**Lattice parameter a, density and formation energy of crystals of space group I4/mmm that contain cadmium**

The table holds 6 crystals of space group I4/mmm that contain cadmium. It lists their lattice parameter a, density and formation energy. VASP 6.6.1 was used to compute these with LDA. The mean atomic mass is a property of the formula. The calculations do not produce it.

```
crystal,a (Å),mean atomic mass (u),density (g/cm³),formation energy (eV/atom)
CdBi2,3.371,176.79,10.9,0.1332
Cd2SnTeSe2,4.154,104.85,7.1,-0.3418
Cd3TeS2,3.963,88.16,6.7,-0.4170
MgZn2CdO4,4.381,41.43,6.7,-1.8378
Cd5SeS4,3.823,76.93,6.5,-0.5661
CaCd2,3.572,88.30,6.3,-0.3097
```

The largest lattice parameter a belongs to MgZn2CdO4, with 4.381 Å. The smallest belongs to CdBi2, with 3.371 Å. Crystals with a larger lattice parameter a mostly have a lower formation energy. This is a tendency, not a strict rule. Cd2SnTeSe2 and Cd5SeS4 go against this tendency. Cd2SnTeSe2 has the larger lattice parameter a, 4.154 Å against 3.823 Å. Yet its formation energy is higher, -0.3418 eV/atom against -0.5661 eV/atom.